The table below lists the distance to the site's neighbours and change in volume per atom of 11 point defects in crystals that contain aluminium, calculated with MS2 in VASP 6.6.1.

```
crystal,crystal structure,defect,mean distance to neighbours (Å),change in volume (%)
ZrHf3Al2N2,P3m1,25% Ga,3.023,-0.562
SrAl2Si2,P-3m1,"Cd-doped, cell of 30 atoms",2.658,0.923
ZrAlCu,Imma,25% Hf,3.031,-0.794
Al3Ir,P6_3/mmc,16.7% Ga,2.754,0.004
ZrAlNi,P-62m,11.1% Ga,2.816,-0.381
AlCuPt2,P4/mmm,25% Sn,2.744,3.205
YAl3N4,Cm,6.25% C,2.000,0.890
AlGaPN,P3m1,25% Pb,2.444,7.700
ScAlN2,Cm,16.7% Sr,2.430,4.360
BaAl9Fe2,P6/mmm,25% Cu,2.521,0.692
Ti2Al3Ru,I-4m2,8.33% Ge,2.871,-0.159
```

The smallest change in volume per atom belongs to ZrAlCu with 25% Hf, at -0.794 %. The largest belongs to AlGaPN with 25% Pb, at 7.700 %. Crystals with a larger distance to the site's neighbours mostly have a smaller change in volume per atom.

AlCuPt2 with 25% Sn and YAl3N4 with 6.25% C go against this. The distance to the site's neighbours of AlCuPt2 with 25% Sn is larger (2.744 Å against 2.000 Å), but its change in volume per atom is larger than that of YAl3N4 with 6.25% C (3.205 % against 0.890 %). For the 3 crystals that contain zirconium, the average change in volume per atom is -0.579 %. For all the others it is 2.202 %.